**Table of volume per atom and maximum zone-centre phonon frequency without LO shift for crystals of three elements**

Volume per atom and maximum zone-centre phonon frequency without LO shift were calculated for 18 crystals of three elements with PBEsol in VASP and are collected below.

```
crystal            volume per atom (Å³)  max. phonon at Γ, no LO shift (cm⁻¹)
CaZn5O6 (R3)                       12.5                                   579
SiGe3O8 (R-3)                       8.4                                   737
KZnBi (P4/nmm)                     29.9                                   153
KLiTe2 (P6_3/mmc)                  34.0                                   195
Ta2CoRu (P4/mmm)                   14.7                                   167
CsAuSe (Cmcm)                      35.4                                   234
Na2PtI6 (Fm-3m)                    36.2                                   190
KNbS3 (Amm2)                       23.0                                   420
SrCu2P2 (I4/mmm)                   16.2                                   322
Mg5Te4Se (I-4)                     31.8                                   279
LiBC (P6_3/mmc)                     7.5                                  1181
CsYTe2 (R-3m)                      37.9                                   176
Ge3SeS2 (I4/mmm)                   19.9                                   195
GaBiO3 (Cm)                        12.9                                   628
Cr2WSi6 (C222)                     12.3                                   477
Ag2SiF6 (Fm-3m)                    12.3                                   711
ZrPtGe2 (P4/nmm)                   17.0                                   230
Al3InP4 (P-4m2)                    21.6                                   450
```

Crystals with a larger volume per atom mostly have a lower maximum zone-centre phonon frequency without LO shift. Counterexample: volume per atom of Mg5Te4Se is larger than that of Ta2CoRu (31.8 Å³, 14.7 Å³), yet the maximum zone-centre phonon frequency without LO shift of Mg5Te4Se is higher (279 cm⁻¹, 167 cm⁻¹). 3 crystals contain tellurium. Their mean volume per atom is 34.6 Å³, against 18.7 Å³ for the rest.